## Computed effective hole mass and band gap for a set of crystals that contain yttrium

We begin with a table of 17 crystals that contain yttrium and their effective hole mass and band gap. The values come from calculations with PBEsol, carried out in VASP 6.6.1.

```
crystal,structure,hole mass (mₑ),band gap (eV)
YAgTeS,R3m,0.23,1.04
YAlInN3,I4mm,0.30,0.99
YAlGa2N4,I-4m2,0.31,0.47
Y3ScGa2N6,C2/m,0.45,0.83
YSc4InN6,C2/m,0.46,0.71
Y4GaN5,R-3m,0.50,0.46
YAl2InN4,Pmmm,0.57,0.93
Y2Ga3N5,R-3m,0.65,1.23
Y2Al5InN8,R-3m,0.66,0.77
La2YAlO6,R-3,1.39,4.34
Y2ScAl8InN12,Cm,1.51,2.74
LaYAl2O6,P-3m1,1.69,3.45
YIn2BiO6,P-3m1,1.69,1.28
LaYO3,C2/m,1.92,3.91
La2YTaO7,Cmmm,2.08,3.19
YCO,C2/m,2.29,2.87
LaLuYAlO6,R3,2.68,3.97
```

The effective hole mass of LaLuYAlO6, 2.68 mₑ, is the largest in the table, while that of YAgTeS, 0.23 mₑ, is the smallest. If we compare the band gap with the effective hole mass, we see a general tendency for a larger band gap to come with a larger effective hole mass. The tendency is not without exceptions. Compare YAgTeS with Y4GaN5: the band gap of YAgTeS, 1.04 eV, is larger than the 0.46 eV of Y4GaN5, and yet the effective hole mass of YAgTeS, 0.23 mₑ, is smaller than that of Y4GaN5, 0.50 mₑ. The mean effective hole mass is 1.96 mₑ for the 7 crystals that contain oxygen, and 0.56 mₑ for those that do not.